The table below holds calculated values of distance to the site's neighbours and change in volume per atom for 9 indium-doped crystals that contain sulfur. All of them come from r2SCAN runs in the unnamed code.

\begin{tabular}{lrrrr}
\hline
crystal & crystal structure & defect & mean distance to neighbours (Å) & change in volume (\%) \\
\hline
ZnS & P6\_3mc & In-doped, cell of 32 atoms & 2.593 & 2.876 \\
Ga2S3 & P6\_1 & In-doped, cell of 30 atoms & 2.473 & 2.013 \\
Cu2GeS3 & Imm2 & In-doped, cell of 30 atoms & 2.476 & 1.575 \\
Cd6Se5S & R3 & In-doped, cell of 24 atoms & 2.672 & 1.554 \\
Zn2Cd2SeS3 & R3m & In-doped, cell of 32 atoms & 2.560 & 1.165 \\
TiSnS4 & Imma & In-doped, cell of 36 atoms & 2.628 & 0.173 \\
CdPbSeS & R3m & In-doped, cell of 28 atoms & 2.721 & -0.645 \\
Sn2PbSe2S & P3m1 & In-doped, cell of 24 atoms & 3.024 & -1.624 \\
SnPbSeS & R3m & In-doped, cell of 28 atoms & 2.961 & -2.092 \\
\hline
\end{tabular}

The change in volume per atom and the distance to the site's neighbours largely move in opposite directions. In-doped ZnS and In-doped Cu2GeS3 go against this tendency: In-doped ZnS has the larger change in volume per atom (2.876 % against 1.575 %), yet its distance to the site's neighbours is larger (2.593 Å against 2.476 Å). Of all entries, In-doped ZnS reaches the largest change in volume per atom (2.876 %), while In-doped SnPbSeS stays at the smallest (-2.092 %). The mean change in volume per atom is -1.454 % for the 3 crystals that contain lead and 1.559 % for all others.